**Films with (0001) faces that contain gold: surface energy and mean nearest-neighbour distance**

The table lists the surface energy and mean nearest-neighbour distance of 8 films with (0001) faces that contain gold. All values were calculated with EAM in LAMMPS.

```
crystal         crystal structure    film  surface energy (J/m²)  mean nearest-neighbour distance (Å)
Ag2Au(0001)             CdI2 type  21.7 Å                  0.783                               2.8587
Ag3Au2(0001)                 R-3m  11.8 Å                  0.784                               2.8508
Ag3Au(0001)              P6_3/mmc   9.4 Å                  0.938                               2.8218
CuAu2(0001)                 P-3m1  19.8 Å                  1.010                               2.6942
Ag2Au7(0001)                P-31m  14.2 Å                  1.038                               2.8183
AgAu2(0001)             CdI2 type  21.1 Å                  1.121                               2.8443
Au(0001)                      hcp   4.8 Å                  1.192                               2.7243
Cu9Au2Pt(0001)              P-3m1  19.2 Å                  1.328                               2.5888
```

Crystals with a larger mean nearest-neighbour distance mostly have a lower surface energy. This is a tendency, not a strict rule. An exception appears with AgAu2(0001) and CuAu2(0001). Of the two, AgAu2(0001) has the larger mean nearest-neighbour distance: 2.8443 Å versus 2.6942 Å. Its surface energy, however, is higher: 1.121 J/m² versus 1.010 J/m². The range of the mean nearest-neighbour distance runs from 2.5888 Å for Cu9Au2Pt(0001) to 2.8587 Å for Ag2Au(0001).